**Calculated lattice parameter b, volume per atom and lattice parameter c of crystals of space group Cmmm that contain silicon**

Using GPAW, the lattice parameter b, volume per atom and lattice parameter c of 8 crystals of space group Cmmm that contain silicon were calculated with PW91. The results are set out in the table below.

\begin{tabular}{lrrr}
\hline
crystal & b (Å) & volume per atom (Å³) & c (Å) \\
\hline
TaSi & 4.718 & 15.90 & 3.78 \\
SnSiO4 & 6.494 & 10.18 & 2.97 \\
ZrSi & 4.859 & 18.22 & 3.83 \\
TiSiO4 & 6.361 & 9.38 & 2.81 \\
SiGeO4 & 6.199 & 8.90 & 2.81 \\
ZrSiO4 & 6.603 & 10.51 & 2.98 \\
TiSi & 4.217 & 14.65 & 3.81 \\
HfSi & 4.831 & 17.85 & 3.79 \\
\hline
\end{tabular}

No crystal in the table exceeds ZrSi in volume per atom, which reaches 18.22 Å³ there, and none falls below SiGeO4, at 8.90 Å³. By and large, lattice parameter c and volume per atom rise together in this table, with a larger lattice parameter c usually meaning a larger volume per atom. Compare TiSi with TaSi. The lattice parameter c of TiSi is 3.81 Å, that of TaSi 3.78 Å, and yet the volume per atom of TiSi (14.65 Å³) is smaller than that of TaSi (15.90 Å³). Averaged over the 4 crystals that contain oxygen, the volume per atom is 9.74 Å³. Over the remaining crystals it is 16.66 Å³. The series TiSi 14.65 Å³, ZrSi 18.22 Å³, HfSi 17.85 Å³ differs in a single element, taken from further down the same group each time, yet the volume per atom does not follow a steady trend along it.